Here we compare minimum direct gaps for 14 crystals of space group P3m1. The values come from calculations with WC, run in PySCF 2.15.1. Structure relaxation was done separately, with PBEsol. The mean atomic mass is not a calculated result. It follows from the formula. Not all of these crystals may be possible to make. The calculations do not settle this, and some exist only on paper.

<table>
<tr><th>crystal</th><th>minimum direct gap (eV)</th><th>mean atomic mass (u)</th></tr>
<tr><td>SiC</td><td>2.864</td><td>20.0</td></tr>
<tr><td>LuAlO3</td><td>2.634</td><td>50.0</td></tr>
<tr><td>Zn2CdS3</td><td>1.339</td><td>56.6</td></tr>
<tr><td>Al2B2PN3</td><td>1.285</td><td>18.6</td></tr>
<tr><td>Hf2Si3C5</td><td>1.285</td><td>50.1</td></tr>
<tr><td>AlInAsP</td><td>1.141</td><td>61.9</td></tr>
<tr><td>LuGaO3</td><td>0.969</td><td>58.5</td></tr>
<tr><td>Zn2CdTe3</td><td>0.838</td><td>104.3</td></tr>
<tr><td>CaGaGeH</td><td>0.823</td><td>45.9</td></tr>
<tr><td>GaAlAs2</td><td>0.723</td><td>61.6</td></tr>
<tr><td>ZrSiC2</td><td>0.686</td><td>35.8</td></tr>
<tr><td>Si3Ge</td><td>0.626</td><td>39.2</td></tr>
<tr><td>SrGaGeH</td><td>0.400</td><td>57.7</td></tr>
<tr><td>GaInN2</td><td>0.173</td><td>53.1</td></tr>
</table>

No clear link between minimum direct gap and mean atomic mass appears here. Split the table in two. The 5 crystals that contain gallium average 0.618 eV in minimum direct gap, the others 1.411 eV.